We calculated the Poisson's ratio, formation energy, shear modulus and transverse speed of sound of 11 crystals of space group Pm-3m with PBEsol, using Quantum ESPRESSO 7.5, and collect the values below.

```
crystal   Poisson's ratio  formation energy (eV/atom)  shear modulus (GPa)  transverse speed of sound (km/s)
Ba3PbO             0.2258                       -1.44                   27                             2.018
Zr4P3N             0.2763                       -1.32                   85                             3.787
ZrTi3N4            0.2334                       -1.89                  186                             5.556
Sr3PbSe4           0.2544                       -1.69                   28                             2.230
Rb4I3F             0.2848                       -1.76                    6                             1.316
CdPb3F8            0.3637                       -2.30                   25                             1.804
Ca3AsCl3           0.2285                       -2.06                   27                             3.165
Ca3AsI3            0.2431                       -1.59                   21                             2.235
Ti3NbN4            0.2289                       -1.77                  205                             5.710
Sc3GaO             0.2309                       -1.63                   75                             4.046
MgNi3C             0.3510                       -0.16                   64                             3.127
```

Sorting the crystals by formation energy gives no recognizable pattern in the shear modulus. The formation energy spans from -2.30 eV/atom for CdPb3F8 to -0.16 eV/atom for MgNi3C. Rb4I3F and Ti3NbN4 nearly match in formation energy (-1.76 eV/atom and -1.77 eV/atom). In shear modulus they are clearly apart, with 6 GPa for Rb4I3F and 205 GPa for Ti3NbN4.